# A table of crystals of space group P6_3/mmc with maximum zone-centre phonon frequency without LO shift, elastic constant C11 and elastic constant C33

The table below has 12 crystals of space group P6_3/mmc in it. The columns are maximum zone-centre phonon frequency without LO shift, elastic constant C11 and elastic constant C33. None of it is measured. It all comes from PBE runs in the unnamed code.

```
crystal    max. phonon at Γ, no LO shift (cm⁻¹)  C11 (GPa)  C33 (GPa)
InCuO2                                    676.4     162.86        303
AlW3C2                                    640.2     372.41        378
Zn4AlInO7                                 698.4     212.74        248
WMoN2                                     553.9     608.57        754
RbNiCl3                                   268.2      27.13         50
Li2AuP                                    424.2     135.17         89
ScIn3C3                                   621.5     234.17        159
ScTl3C3                                   523.8     165.97         76
La2Pb                                     106.9      63.35         78
GaInO3                                    625.7     258.37        255
GaInSe3                                   244.2      73.97         97
BaZrTe3                                   227.3      45.70         58
```

The maximum zone-centre phonon frequency without LO shift runs from 106.9 cm⁻¹ for La2Pb up to 698.4 cm⁻¹ for Zn4AlInO7. Put the maximum zone-centre phonon frequency without LO shift next to the elastic constant C33. Mostly, when one goes up, so does the other. But look at Zn4AlInO7 and WMoN2. Zn4AlInO7 has the higher maximum zone-centre phonon frequency without LO shift, 698.4 cm⁻¹ against 553.9 cm⁻¹. Yet its elastic constant C33 is lower: 248 GPa against 754 GPa. Average the maximum zone-centre phonon frequency without LO shift over the 3 crystals that contain oxygen. You get 666.8 cm⁻¹. Over the rest, 401.1 cm⁻¹.